### Computed densities of states near the Fermi level: crystals that contain tin

VASP calculations with LDA give the densities of states near the Fermi level listed here for 16 crystals that contain tin. Atomic positions and cells were first relaxed with PBEsol. Mean atomic masses come from the formulas, not from the calculations.

```
crystal	mean atomic mass (u)	DOS within 0.2 eV of the Fermi level (states/eV per atom)
CoSn2 (I4/mcm)	99	0.49
InNiAu2Sn2 (Immm)	134	0.45
NiAg2Sn (Pm)	98	0.44
Sc2Al2SnC2 (R3m)	41	0.43
AuSn4 (Ccce)	134	0.43
InCuAu2Sn2 (Immm)	135	0.37
CuAu3Sn4 (P2/m)	141	0.33
Ti2SnPbS6 (P4/mmm)	61	0.32
AgAu2Sn (Cmcm)	155	0.30
InCu2Au2Sn (I4mm)	126	0.30
SnGeSiC (Pmn2_1)	58	0.29
AgAu2Sn (Pmm2)	155	0.28
GeSn (Pmma)	96	0.10
SnGeSiC (P3m1)	58	0.07
Si2Ge3Sn (P3m1)	65	0.06
SiGe2Sn (P6_3mc)	73	0.05
```

- The highest density of states near the Fermi level belongs to CoSn2 (0.49 states/eV per atom), the lowest to SiGe2Sn (0.05 states/eV per atom).
- No clear trend links the mean atomic mass to the density of states near the Fermi level in these crystals.
- Split by whether they contain germanium, the crystals give mean density of states near the Fermi level values of 0.11 states/eV per atom (5 crystals) and 0.38 states/eV per atom (the rest).

These results say nothing about whether every listed crystal can be made, and some have never existed outside of paper.